# Mean nearest-neighbour distance, shear modulus, bulk modulus and density for crystals that contain ruthenium

Listed here are 17 crystals that contain ruthenium with their mean nearest-neighbour distance, shear modulus, bulk modulus and density. All values were calculated with PET-OMat-S in UPET 0.3.1.

\begin{tabular}{lrrrrr}
\hline
crystal & structure & mean nearest-neighbour distance (Å) & shear modulus (GPa) & bulk modulus (GPa) & density (g/cm³) \\
\hline
NiRu11 & P-6m2 & 2.6332 & 162 & 283 & 11.93 \\
NbRu2 & cubic Laves & 2.7004 & 84 & 249 & 10.40 \\
ZrRu2Si2 & I4/mmm & 2.5068 & 78 & 186 & 7.39 \\
TaRu2W & Pmmm & 2.7457 & 75 & 265 & 15.16 \\
Al3Ni3Ru2 & Pmm2 & 2.4926 & 60 & 184 & 7.55 \\
Ru3Ge & Cu3Au type & 2.7173 & 24 & 232 & 11.00 \\
VRu & Imma & 2.5456 & 100 & 234 & 9.31 \\
TaRhRu2 & P4/mmm & 2.7456 & 118 & 256 & 13.66 \\
KGdRu2S6 & P4/mmm & 2.4902 & 23 & 90 & 4.87 \\
Cu3Ru & Cu3Au type & 2.6065 & 56 & 156 & 9.67 \\
CoRuSiGe & P2\_1 & 2.3546 & 76 & 173 & 8.38 \\
NiCuIrRu & Pmm2 & 2.5613 & 110 & 230 & 13.36 \\
Al8CoNiPt2Ru4 & I4/mmm & 2.5781 & 96 & 182 & 8.72 \\
Fe4CoNi5Ru2 & I4mm & 2.5263 & 90 & 192 & 9.22 \\
IrRu2WO8 & P2/m & 1.9699 & 97 & 242 & 8.79 \\
RuSi & CsCl type & 2.5426 & 118 & 249 & 8.47 \\
Ru2P & antifluorite & 2.3997 & 55 & 232 & 9.10 \\
\hline
\end{tabular}

Where the density is higher, the mean nearest-neighbour distance is in most cases larger too. For IrRu2WO8 and ZrRu2Si2, the tendency is reversed. Although IrRu2WO8 has the higher density (8.79 g/cm³ against 7.39 g/cm³), its mean nearest-neighbour distance of 1.9699 Å is smaller than that of ZrRu2Si2, 2.5068 Å. For density, the extremes are TaRu2W with 15.16 g/cm³ and KGdRu2S6 with 4.87 g/cm³. A close match in density does not mean a close match in mean nearest-neighbour distance: Al8CoNiPt2Ru4 and IrRu2WO8 have 8.72 g/cm³ and 8.79 g/cm³, but 2.5781 Å and 1.9699 Å.